### Calculated c-axis phonon-limited resistivity at 300 K, density of states near the Fermi level and electron mean free path at 300 K of crystals of three elements

We compute the c-axis phonon-limited resistivity at 300 K, density of states near the Fermi level and electron mean free path at 300 K of 13 crystals of three elements with r2SCAN, using the unnamed code, and collect the results in the table below.

| crystal | structure | c-axis phonon-limited resistivity at 300 K (μΩ cm) | DOS within 0.2 eV of the Fermi level (states/eV per atom) | electron mean free path at 300 K (nm) |
|---|---|---|---|---|
| NbVMo2 | P4/mmm | 5.4 | 0.663 | 12.7 |
| LaZnSi | P6_3/mmc | 82.0 | 0.635 | 3.5 |
| Ti2AlW | P4/mmm | 36.2 | 0.551 | 5.7 |
| GaMo2C | R3m | 42.8 | 0.482 | 6.4 |
| HfTiSi | P-62m | 13.4 | 0.469 | 8.7 |
| Zr2PdSb3 | P-4m2 | 249.3 | 0.460 | 5.5 |
| ScTiN2 | R-3m | 14.5 | 0.322 | 6.8 |
| InCu2Sb | P-6m2 | 10.9 | 0.286 | 15.8 |
| SrGa2Pt3 | P6/mmm | 4.4 | 0.244 | 14.7 |
| TaSiP | P4/nmm | 54.4 | 0.217 | 8.3 |
| GaNi5As | P4/mmm | 10.8 | 0.213 | 27.0 |
| SrCuO2 | P4/mmm | 838.9 | 0.174 | 20.5 |
| ZrHfC2 | P-6m2 | 13.2 | 0.149 | 14.9 |

A higher density of states near the Fermi level mostly goes with a shorter electron mean free path at 300 K in this set. Compared with Zr2PdSb3, NbVMo2 has a higher density of states near the Fermi level (0.663 states/eV per atom against 0.460 states/eV per atom), yet a longer electron mean free path at 300 K (12.7 nm against 5.5 nm), contrary to the trend. The electron mean free path at 300 K separates TaSiP (8.3 nm) from GaNi5As (27.0 nm), even though their density of states near the Fermi level nearly matches (0.217 states/eV per atom and 0.213 states/eV per atom). The table spans density of states near the Fermi level values between 0.149 states/eV per atom, for ZrHfC2, and 0.663 states/eV per atom, for NbVMo2.